This table reports calculated surface energy, work function and mean nearest-neighbour distance for 6 films with (100) faces. The calculations were made with rev-vdW-DF2 in CP2K 2026.2.

```
crystal       crystal structure    film  surface energy (J/m²)  work function (eV)  mean nearest-neighbour distance (Å)
WP2(100)                   C2/m   7.4 Å                   1.85               5.064                                2.438
PdPtSi2(100)             Pmn2_1   8.8 Å                   1.70               5.038                                2.405
PtIrSi2(100)             Pmn2_1   3.5 Å                   1.72               4.863                                2.404
NbP2(100)                  C2/m   3.9 Å                   2.30               4.417                                2.330
Nb2Mo3(100)                C2/m  19.4 Å                   3.19               3.835                                2.684
Hf2Ta3(100)                C2/m  13.8 Å                   2.14               3.544                                2.798
```

Crystals with a higher surface energy mostly have a smaller work function. Compared with PdPtSi2(100), WP2(100) has a higher surface energy, 1.85 J/m² against 1.70 J/m². Its work function, however, is larger: 5.064 eV for WP2(100) and 5.038 eV for PdPtSi2(100).